## Formation energy, volume per atom, shear modulus and bulk modulus in a set of crystals of space group Imm2

The following table gives the formation energy, volume per atom, shear modulus and bulk modulus for 10 crystals of space group Imm2. The values are results of LDA calculations run in CP2K.

| crystal | formation energy (eV/atom) | volume per atom (Å³) | shear modulus (GPa) | bulk modulus (GPa) |
|---|---|---|---|---|
| Cd2HgTe2S | −0.34 | 30.38 | 14.8 | 51 |
| Mg3Se2S | −1.26 | 24.69 | 17.5 | 52 |
| ZnCd2S3 | −0.75 | 22.33 | 23.1 | 71 |
| In3Sb2P | −0.12 | 30.52 | 25.5 | 53 |
| Al2GaSb2As | −0.24 | 26.14 | 35.6 | 61 |
| Si2Ge3Pb | 0.11 | 23.01 | 48.3 | 70 |
| Al4GaP5 | −0.59 | 19.95 | 50.6 | 89 |
| Si2Ge3Sn | 0.05 | 22.54 | 52.9 | 75 |
| Si5C | 0.13 | 15.80 | 81.2 | 120 |
| GaB2P3 | −0.32 | 13.72 | 110.0 | 137 |

The volume per atom ranges from 13.72 Å³ for GaB2P3 to 30.52 Å³ for In3Sb2P. As a rule, though not without exceptions, a higher bulk modulus is accompanied by a smaller volume per atom. Against this tendency, In3Sb2P has a higher bulk modulus than Cd2HgTe2S (53 GPa and 51 GPa) but a larger volume per atom (30.52 Å³ and 30.38 Å³).